### Computed density, formation energy, density of states near the Fermi level and volume per atom of crystals of three elements

For 7 crystals of three elements, I calculated the density, formation energy, density of states near the Fermi level and volume per atom with PBE, using VASP. The values are collected below. It is usual for PBE to overestimate volumes slightly, with correspondingly low densities.

\begin{tabular}{lrrrrr}
\hline
crystal & structure & density (g/cm³) & formation energy (eV/atom) & DOS within 0.2 eV of the Fermi level (states/eV per atom) & volume per atom (Å³) \\
\hline
TiAl4Co & R-3m & 3.464 & -0.03 & 0.8 & 17.2 \\
SrInN & P4\_2/mmc & 5.275 & -0.15 & 0.5 & 22.7 \\
In4AuSb5 & R3m & 6.001 & -0.05 & 0.4 & 35.0 \\
CoNi3Si4 & R3 & 6.390 & -0.47 & 0.3 & 11.3 \\
V3Fe3Sn2 & P-6m2 & 7.866 & 0.01 & 0.8 & 14.7 \\
HfNb4C5 & R-3m & 8.815 & -0.71 & 0.3 & 11.5 \\
Ni2CuSb & Heusler & 9.323 & -0.10 & 0.5 & 13.5 \\
\hline
\end{tabular}

HfNb4C5 shows the lowest formation energy (-0.71 eV/atom), and V3Fe3Sn2 the highest (0.01 eV/atom). On the whole, the formation energy follows the density of states near the Fermi level: where the density of states near the Fermi level is higher, the formation energy is usually higher too. An exception is SrInN: its density of states near the Fermi level (0.5 states/eV per atom) is higher than that of In4AuSb5 (0.4 states/eV per atom), yet its formation energy (-0.15 eV/atom) is lower than that of In4AuSb5 (-0.05 eV/atom).